# Longitudinal speed of sound, volume per atom, Poisson's ratio and shear modulus of crystals of three elements

The following table collects longitudinal speed of sound, volume per atom, Poisson's ratio and shear modulus for 17 crystals of three elements. These are calculated values, obtained with PET-OMat-S using UPET 0.3.1.

\begin{tabular}{lrrrrr}
\hline
crystal & structure & longitudinal speed of sound (km/s) & volume per atom (Å³) & Poisson's ratio & shear modulus (GPa) \\
\hline
MnFeB & Ima2 & 6.702 & 8.83 & 0.186 & 132 \\
Li8NbO6 & R-3 & 7.110 & 8.90 & 0.317 & 41 \\
BeFeCo2 & P4/mmm & 6.310 & 10.12 & 0.259 & 97 \\
TiW5N6 & C2/m & 5.487 & 10.76 & 0.350 & 94 \\
TiSi4C5 & R3m & 10.325 & 11.05 & 0.241 & 120 \\
WMoC & I4\_1md & 6.117 & 12.64 & 0.253 & 158 \\
Mg4MoN4 & P-43m & 8.080 & 12.84 & 0.248 & 78 \\
CrCoGe2 & P2\_1 & 5.436 & 13.19 & 0.276 & 74 \\
Cr2AsP & Pmn2\_1 & 6.010 & 13.35 & 0.149 & 97 \\
AlFe2Sn & Heusler & 5.633 & 13.46 & 0.279 & 77 \\
ZnCo4Pb & P-6m2 & 3.997 & 13.59 & 0.394 & 29 \\
Co2RuSi6 & P-3m1 & 6.529 & 13.63 & 0.345 & 53 \\
Hf3WO8 & C222 & 5.350 & 14.07 & 0.397 & 41 \\
ZnSiS3 & R3c & 5.763 & 17.31 & 0.344 & 29 \\
TiSnSe4 & Imma & 3.305 & 25.71 & 0.261 & 18 \\
La2Ga3In9 & Cm & 3.315 & 26.19 & 0.300 & 22 \\
SiGe2Pb3 & P3m1 & 3.275 & 32.62 & 0.253 & 24 \\
\hline
\end{tabular}

The volume per atom ranges from 8.83 Å³ for MnFeB to 32.62 Å³ for SiGe2Pb3. Crystals with a larger volume per atom tend to have a lower shear modulus. Cr2AsP and Li8NbO6 are one example that goes against this tendency. Cr2AsP has the larger volume per atom (13.35 Å³ against 8.90 Å³), but its shear modulus is higher: 97 GPa against 41 GPa. Although WMoC and Mg4MoN4 differ little in volume per atom (12.64 Å³ against 12.84 Å³), their shear moduli are clearly apart: 158 GPa against 78 GPa.